For 14 crystals that contain hafnium, the mean nearest-neighbour distance and density were calculated with MACE-MPA-0, using MACE 0.3.16, and are listed below. The mean atomic mass is taken from the formula, not calculated.

| crystal | structure | mean nearest-neighbour distance (Å) | mean atomic mass (u) | density (g/cm³) |
|---|---|---|---|---|
| HfSi6C7 | R3m | 1.921 | 30.79 | 4.501 |
| Hf2SiGeO8 | Immm | 1.874 | 48.81 | 7.594 |
| HfSiN2O | P2_1 | 1.749 | 50.12 | 5.335 |
| Hf3SiO8 | C2/m | 1.924 | 57.63 | 8.397 |
| HfCoNi2Si4 | Pm | 2.339 | 58.39 | 7.348 |
| HfNb5N6 | P-31m | 2.239 | 60.59 | 9.059 |
| HfTiNO | R3m | 2.176 | 64.09 | 9.666 |
| Sr2HfPbO6 | Fm-3m | 2.248 | 65.69 | 7.338 |
| ZrHf2CrN4 | Pmm2 | 2.186 | 69.53 | 10.353 |
| HfSnPb2O6 | Amm2 | 2.154 | 80.76 | 9.300 |
| Hf2CO | R-3m | 2.266 | 96.25 | 13.105 |
| Hf3W3C5 | Cm | 2.128 | 104.28 | 14.201 |
| ScHf2Nb | Pmm2 | 3.033 | 123.71 | 9.619 |
| Hf2Zn | I4/mmm | 2.910 | 140.79 | 11.894 |

As a tendency, the crystals with the higher mean atomic masses also have the larger mean nearest-neighbour distances. Hf3W3C5 and HfCoNi2Si4 depart from this tendency. The mean atomic mass of Hf3W3C5 is higher (104.28 u against 58.39 u), but its mean nearest-neighbour distance is smaller (2.128 Å against 2.339 Å). The mean nearest-neighbour distance is largest for ScHf2Nb, at 3.033 Å, and smallest for HfSiN2O, at 1.749 Å.